**Crystals of space group P4/mmm that contain oxygen and their calculated longitudinal speed of sound and elastic constant C11**

The table below lists 11 crystals of space group P4/mmm that contain oxygen with their longitudinal speed of sound and elastic constant C11. All of these values come from MACE-MPA-0 calculations run in MACE 0.3.16.

```
crystal    longitudinal speed of sound (km/s)  C11 (GPa)
Ba2ZnHgO4                                 3.7     102.52
SrZrSeO2                                  5.8     229.51
KVO2                                      7.3     171.46
LaYAl2O6                                  7.8     333.60
Sr2ZrRuO6                                 6.8     279.36
Ba2GePbO6                                 5.3     227.05
Mg2HfTiO6                                 7.5     275.15
Ba2NbAlO6                                 6.6     272.36
La2AlGaO6                                 7.1     323.18
Sr2TaAlO6                                 6.8     330.04
MoTe3O12                                  7.5     433.00
```

As a rough pattern, crystals with a higher longitudinal speed of sound also tend to have a higher elastic constant C11, though not every pair follows it. KVO2 and Ba2NbAlO6 go against the trend. KVO2 has the higher longitudinal speed of sound of the two (7.3 km/s versus 6.6 km/s), but its elastic constant C11 of 171.46 GPa is lower than the 272.36 GPa we get for Ba2NbAlO6. Comparing Mg2HfTiO6 with Sr2TaAlO6 likewise goes against the trend. With 7.5 km/s, Mg2HfTiO6 has a higher longitudinal speed of sound than Sr2TaAlO6 at 6.8 km/s, but Mg2HfTiO6 ends up with an elastic constant C11 of 275.15 GPa, which is lower than the 330.04 GPa we get for Sr2TaAlO6.